**Calculated formation energy, band gap and lattice parameter a for crystals of space group Pm that contain selenium**

The values in the following table are the formation energy, band gap and lattice parameter a of 12 crystals of space group Pm that contain selenium. I obtained them from PBE calculations carried out in Quantum ESPRESSO.

| crystal | formation energy (eV/atom) | band gap (eV) | a (Å) |
|---|---|---|---|
| GaSb3Te5Se | -0.16 | 0.000 | 7.40 |
| NaLiMn2Se4 | -0.57 | 0.000 | 6.87 |
| Sc3GaTe5Se | -1.02 | 0.000 | 7.18 |
| Cd2Hg6Te6SeS | -0.22 | 0.000 | 6.50 |
| CdHg5Se6 | -0.26 | 0.000 | 7.65 |
| Sc2GaSbTe5Se | -0.74 | 0.000 | 7.29 |
| ZrHfTi2Se8 | -1.11 | 0.333 | 6.84 |
| Cd5HgSe3S3 | -0.54 | 0.357 | 7.44 |
| BeCd2HgSe4 | -0.51 | 0.436 | 6.02 |
| ScGaSb2Te5Se | -0.44 | 0.454 | 7.42 |
| Cd3PbTe2Se2 | -0.47 | 0.972 | 7.83 |
| Ga4TeSeS2 | -0.47 | 1.024 | 5.99 |

I find the largest lattice parameter a for Cd3PbTe2Se2 and the smallest for Ga4TeSeS2, at 7.83 Å and 5.99 Å respectively. Knowing the lattice parameter a of a crystal in this table tells little about its formation energy. Among the crystals that contain sulfur, 3 in all, the lattice parameter a averages 6.64 Å. The remaining crystals average 7.17 Å. Compare NaLiMn2Se4 and ZrHfTi2Se8: similar lattice parameter a, 6.87 Å and 6.84 Å, but distinctly different formation energy, -0.57 eV/atom and -1.11 eV/atom.